The table lists the effective hole mass and band gap of 13 crystals that contain selenium, all calculated with PBE+D3(BJ) in VASP. All calculations start from structures that had been relaxed with PBEsol.

```
crystal      structure  hole mass (mₑ)  band gap (eV)
Mg7PbTe2Se6       Amm2           2.303           1.84
ZnHgSe2O8           Pm           1.681           1.47
LiAgSe3C            Cc           0.786           0.78
Mg2Cd2SeS3          Cm           0.603           1.91
GeSeS               Pc           0.530           1.78
GeSeS               P1           0.522           1.78
MgCdSeS             Cm           0.447           1.63
GeSnSe3S            P1           0.414           1.40
Zn5CdSe2S4          Cm           0.359           1.47
Zn4TeSeS2         P3m1           0.277           0.45
Zn5Se4S            R3m           0.268           1.41
Zn3Hg2SeS4         R3m           0.232           0.55
Cd3HgSe2S2        Pmm2           0.141           0.36
```

- The effective hole mass ranges from 0.141 mₑ for Cd3HgSe2S2 to 2.303 mₑ for Mg7PbTe2Se6.
- Crystals with a larger effective hole mass mostly have a larger band gap as well.
- Compare LiAgSe3C with MgCdSeS: a larger effective hole mass for LiAgSe3C (0.786 mₑ against 0.447 mₑ) comes with a smaller band gap (0.78 eV against 1.63 eV).
- Among the 10 crystals that contain sulfur, the mean effective hole mass is 0.379 mₑ. The other crystals give a mean of 1.590 mₑ.